This memo covers 10 crystals that contain platinum. For each, minimum optical phonon frequency, Poisson's ratio, transverse speed of sound and Young's modulus were calculated with PET-OMat-S, using UPET 0.3.1.

| crystal | structure | min. optical phonon at Γ (cm⁻¹) | Poisson's ratio | transverse speed of sound (km/s) | Young's modulus (GPa) |
|---|---|---|---|---|---|
| AlIn3Pt2 | Cmmm | 49.96 | 0.3666 | 1.64 | 73.0 |
| Pt2SiGe | Pmma | 39.77 | 0.3630 | 1.90 | 127.9 |
| PtSi | Pnma | -36.48 | 0.3445 | 2.25 | 164.7 |
| PtIrSi | half-Heusler | 175.11 | 0.3322 | 2.37 | 225.5 |
| Fe2CoPt | Pmm2 | 70.72 | 0.2854 | 2.40 | 177.1 |
| MnCoNiPt | Pmm2 | 109.82 | 0.2566 | 2.49 | 187.5 |
| FeCoNiPt | P2/m | 91.26 | 0.2993 | 2.70 | 232.9 |
| MnFeNi4Pt2 | Pmm2 | 97.98 | 0.2829 | 2.74 | 234.3 |
| Ni2PtSi4 | R-3m | 69.19 | 0.3363 | 2.85 | 157.3 |
| Fe3Ni5Pt2 | C2/m | 74.74 | 0.3130 | 3.02 | 290.6 |

The minimum optical phonon frequency of PtIrSi is the highest in the set (175.11 cm⁻¹). The minimum optical phonon frequency of PtSi is the lowest (-36.48 cm⁻¹). Crystals with a higher Poisson's ratio mostly have a lower minimum optical phonon frequency. PtIrSi and Fe2CoPt go against this. PtIrSi has the higher Poisson's ratio (0.3322 against 0.2854), yet its minimum optical phonon frequency is higher: 175.11 cm⁻¹ against 70.72 cm⁻¹. A similar Poisson's ratio does not mean a similar minimum optical phonon frequency. PtIrSi and Ni2PtSi4 show 0.3322 and 0.3363, but 175.11 cm⁻¹ and 69.19 cm⁻¹.

Negative frequencies in the table are imaginary frequencies. They show that the structure is not stable in this form. Whether each of these crystals can actually be made is not shown by these calculations. Some are known only on paper.